Calculations with LDA in VASP gave the band gaps listed here for 8 crystals that contain tungsten. Structures used here come from an earlier relaxation with PBE+D3(BJ). No calculation is needed for the mean atomic mass, which follows from the formula.

```
crystal          band gap (eV)  mean atomic mass (u)
W4Se5S3 (Cm)             0.768                 102.2
W2SeS3 (P3m1)            0.761                  90.5
W3MoTe3Se5 (Pm)          0.702                 118.8
W4Se7S (P3m1)            0.680                 110.0
NbWSn2S8 (Cm)            0.000                  64.2
ReW3S8 (Pmm2)            0.000                  82.9
NbW3S8 (Pmm2)            0.000                  75.1
VWS4 (P-6m2)             0.000                  60.5
```

Splitting the table gives a mean band gap of 0.728 eV for the 4 crystals that contain selenium and 0.000 eV for all others. A larger band gap is, as a rule, accompanied by a higher mean atomic mass. W4Se5S3 and W3MoTe3Se5 go against this tendency. The band gap of W4Se5S3 is larger (0.768 eV against 0.702 eV), yet its mean atomic mass is lower: 102.2 u against 118.8 u.